rev-vdW-DF2 calculations in VASP 6.6.1 gave the density, maximum zone-centre phonon frequency without LO shift and minimum optical phonon frequency listed here for 14 crystals of space group P6_3/mmc.

| crystal | density (g/cm³) | max. phonon at Γ, no LO shift (cm⁻¹) | min. optical phonon at Γ (cm⁻¹) |
|---|---|---|---|
| BSb | 4.785 | 702.5 | -132.59 |
| GaP | 3.383 | 437.3 | -128.60 |
| InSe | 5.349 | 218.9 | 10.77 |
| HfSe2 | 7.500 | 227.4 | 17.11 |
| HfTe2 | 7.915 | 183.3 | 17.33 |
| HfS2 | 6.136 | 374.4 | 19.53 |
| WO2 | 10.279 | 709.4 | 20.40 |
| WTe2 | 9.541 | 239.3 | 22.70 |
| ReTe2 | 9.375 | 212.6 | 22.94 |
| Sn | 5.475 | 185.6 | 24.53 |
| MoSe2 | 6.855 | 344.0 | 25.70 |
| WS2 | 7.633 | 430.4 | 26.34 |
| CrSe2 | 6.187 | 394.4 | 26.56 |
| Si | 2.299 | 500.6 | 97.41 |

The data gave no sign of a clear link between maximum zone-centre phonon frequency without LO shift and density. BSb and WO2 had nearly the same maximum zone-centre phonon frequency without LO shift (702.5 cm⁻¹ and 709.4 cm⁻¹) but clearly different density: 4.785 g/cm³ against 10.279 g/cm³. Where the table showed a negative phonon frequency, that frequency was in fact imaginary, and the structure was not stable in this form.